We calculated the electron affinity, minimum direct gap and ionisation energy of 6 films with (100) faces. The calculations used BLYP and were run in VASP. All structures come from an earlier relaxation with PBEsol.

```
crystal       crystal structure                   film  electron affinity (eV)  minimum direct gap (eV)  ionisation energy (eV)
BaIF(100)                P4/nmm                  6.9 Å                   1.435                      3.1                   4.556
K2PtH4(100)              I4/mmm                 14.2 Å                   2.177                      2.7                   4.737
LiGaSeS(100)             Pmn2_1                  9.7 Å                   3.609                      2.1                   5.549
HfO2(100)                     –  7 Å, O at the surface                   1.946                      3.7                   5.594
LiGaS2(100)              Pna2_1                 16.4 Å                   3.369                      2.4                   5.810
ZrTiO4(100)               I-4m2                  7.8 Å                   3.619                      3.3                   6.628
```

Crystals with a larger electron affinity mostly have a higher ionisation energy as well. An exception to the trend: K2PtH4(100) has a larger electron affinity than HfO2(100) (2.177 eV against 1.946 eV), but a lower ionisation energy (4.737 eV against 5.594 eV).